The density of states near the Fermi level and Young's modulus of 9 crystals of two elements were calculated with LDA, using SIESTA, and are collected in the table.

| crystal | DOS within 0.2 eV of the Fermi level (states/eV per atom) | Young's modulus (GPa) |
|---|---|---|
| SnO (P4/nmm) | 0.06 | 71 |
| LiGa (Fd-3m) | 0.17 | 88 |
| Mg3Sn (Cu3Au type) | 0.39 | 75 |
| LiMg (CsCl type) | 0.40 | 49 |
| TaW (CsCl type) | 0.63 | 247 |
| Ni3Sn (Cu3Au type) | 0.67 | 251 |
| NbGe (rock salt) | 0.72 | 172 |
| TiZn2 (cubic Laves) | 0.93 | 231 |
| Ru3W (Pmmm) | 0.93 | 457 |

Where the density of states near the Fermi level is higher, the Young's modulus is mostly higher too. Compare LiMg with LiGa: the density of states near the Fermi level is 0.40 states/eV per atom and 0.17 states/eV per atom respectively, so LiMg has the higher density of states near the Fermi level, yet its Young's modulus is lower (49 GPa against 88 GPa). The extremes of Young's modulus are Ru3W with 457 GPa and LiMg with 49 GPa.